Density, band gap and formation energy of crystals of 5 elements

Calculated with PBE in VASP: density, band gap and formation energy for 13 crystals of 5 elements. Mean atomic mass is taken from the formula alone.

```
crystal                 density (g/cm³)  mean atomic mass (u)  band gap (eV)  formation energy (eV/atom)
Al4GaInB2P8 (Pm)                   3.09                    35           0.70                     -0.3316
SrCaZr2Nb4O16 (C2)                 5.26                    39           3.17                     -2.9820
Hf2Si4SnPbO16 (Imm2)               6.96                    44           1.34                     -2.3551
SrZrTiSnO6 (F-43m)                 5.49                    44           2.32                     -2.7506
BaSrTiSnO6 (I-4)                   6.01                    49           2.74                     -2.6489
MgZnCd2Sn4O12 (R3)                 6.44                    49           1.34                     -1.6035
Ba4ZrTiSn2O12 (I4/mmm)             6.45                    56           1.80                     -2.6855
BaSr2Sn4PbO12 (I4/mmm)             6.98                    59           0.85                     -1.9760
BaSrHfSnO6 (Pmmm)                  7.16                    62           3.17                     -2.8041
BaSrTbTaO6 (F-43m)                 7.13                    66           0.60                     -3.1221
Zn2Cd2Te2SeS (Pmm2)                5.24                    90           0.46                     -0.5292
MnFe2CoNi2Pt2 (C2/m)              11.86                    92           0.00                     -0.1229
AlAuPt10AsP (Pmm2)                16.91                   163           0.00                     -0.3313
```

A larger band gap generally goes with a lower formation energy here, though not in every case. One exception: the band gap of BaSrTiSnO6 is larger than that of BaSrTbTaO6, 2.74 eV against 0.60 eV, yet its formation energy, -2.6489 eV/atom, is higher than -3.1221 eV/atom. The 9 crystals that contain oxygen have a mean band gap of 1.93 eV, the rest 0.29 eV.

Band gaps from PBE are usually smaller than measured ones.